### Calculated values of volume per atom and density for crystals that contain indium

For 8 crystals that contain indium, we calculated the volume per atom and density with r2SCANh, using the unnamed code. The results are given below. Mean atomic masses are obtained from the formula and are not results of the calculations.

| crystal | structure | volume per atom (Å³) | density (g/cm³) | mean atomic mass (u) |
|---|---|---|---|---|
| ScGa2InS6 | Imm2 | 21.413 | 3.8 | 49.16 |
| ScGa2InSe6 | Imm2 | 25.010 | 5.1 | 77.30 |
| AlInTe2 | I4/mcm | 31.196 | 5.3 | 99.25 |
| ScGa2InO6 | Imm2 | 11.175 | 5.9 | 39.52 |
| GaInTe2 | I4/mcm | 30.861 | 5.9 | 109.94 |
| InTe | I4/mcm | 33.241 | 6.1 | 121.21 |
| InSb2BrO4 | P4/mmm | 15.687 | 6.6 | 62.78 |
| InBi2BrO4 | P4/mmm | 16.744 | 8.4 | 84.58 |

Of the crystals in the table, InTe has the largest volume per atom (33.241 Å³) and ScGa2InO6 the smallest volume per atom (11.175 Å³). A larger volume per atom is, in most cases, accompanied by a higher mean atomic mass. The trend does not hold for ScGa2InS6 and InSb2BrO4. Although the volume per atom of ScGa2InS6 is larger (21.413 Å³ compared with 15.687 Å³), its mean atomic mass is lower, at 49.16 u against 62.78 u. Going down the group (ScGa2InO6 11.175 Å³, ScGa2InS6 21.413 Å³, ScGa2InSe6 25.010 Å³), the volume per atom increases at every step.